# Table of mean nearest-neighbour distance, density and minimum direct gap for crystals that contain sulfur

This table gives mean nearest-neighbour distance, density and minimum direct gap for 11 crystals that contain sulfur. The values are not measured. They were calculated with LDA, using VASP.

\begin{tabular}{lrrr}
\hline
crystal & mean nearest-neighbour distance (Å) & density (g/cm³) & minimum direct gap (eV) \\
\hline
Na3LiS4 (P-3m1) & 2.461 & 2.213 & 1.2 \\
Na3PS4 (P-42\_1c) & 2.325 & 2.408 & 2.0 \\
SiS2 (I-42d) & 2.132 & 2.457 & 2.7 \\
MgZn2S3 (Cm) & 2.315 & 3.528 & 2.3 \\
BaS (rock salt) & 3.153 & 4.486 & 1.9 \\
Cd4SnSeS4 (I-4m2) & 2.543 & 4.916 & 0.8 \\
SnSeS (C2/m) & 2.612 & 5.448 & 0.9 \\
Ag2S (Pn-3m) & 2.279 & 5.646 & 1.8 \\
ZnCd2Te2S (Imm2) & 2.571 & 5.753 & 0.5 \\
HgSnS3 (R-3) & 2.470 & 6.321 & 0.6 \\
AgAuS (Cmcm) & 2.382 & 9.874 & 0.2 \\
\hline
\end{tabular}

Of all crystals in the table, AgAuS has the highest density and Na3LiS4 the lowest. As a rule of thumb for this table, the larger the minimum direct gap, the lower the density. Not every pair of crystals follows it. The tendency does not hold for MgZn2S3 and Na3LiS4. For MgZn2S3, the minimum direct gap is 2.3 eV and the density is 3.528 g/cm³. For Na3LiS4, they are 1.2 eV and 2.213 g/cm³. So MgZn2S3 has the larger minimum direct gap but the higher density.